# A table of silicon-doped crystals with their substitution energy and change in volume per atom

Here we collect 10 silicon-doped crystals together with their substitution energy and change in volume per atom. Every value was calculated with MACE-MPA-0+D3(BJ), using MACE.

```
crystal,crystal structure,defect,substitution energy (eV),change in volume (%)
SbPO4,P2_1/m,"Si-doped, cell of 24 atoms",0.0,-2.0
ScAlGaN3,P3m1,"Si-doped, cell of 36 atoms",-1.3,-1.5
AlIn3O6,R3,"Si-doped, cell of 40 atoms",1.2,-0.7
Al4TeSe2S,P3m1,"Si-doped, +0.75% biaxial strain in the (0001) plane, cell of 32 atoms",1.0,-0.6
Ga2SeS,P-6m2,"Si-doped, cell of 32 atoms",0.8,-0.5
GaSe,P6_3/mmc,"Si-doped, −0.8% biaxial strain in the (0001) plane, cell of 32 atoms",0.7,-0.4
AlAs,zinc blende,"Si-doped, cell of 54 atoms",1.8,0.3
B6P,R-3m,"Si-doped, cell of 28 atoms",2.0,2.6
Al3GaIn2N6,P3m1,"Si-doped, cell of 36 atoms",4.4,4.0
Al2Ga2P3N,C2,"Si-doped, cell of 32 atoms",2.7,4.3
```

The change in volume per atom ranges from −2.0 % for Si-doped SbPO4 up to 4.3 % for Si-doped Al2Ga2P3N. Crystals with a larger change in volume per atom mostly have a higher substitution energy as well. One exception: Si-doped GaSe has a larger change in volume per atom than Si-doped AlIn3O6 (−0.4 % against −0.7 %), while its substitution energy is lower (0.7 eV against 1.2 eV). If we take the 3 crystals that contain nitrogen, their change in volume per atom averages 2.3 %. For the rest of the table the average is −0.2 %. The energies below are for neutral defects, with atoms exchanged with the pure elements.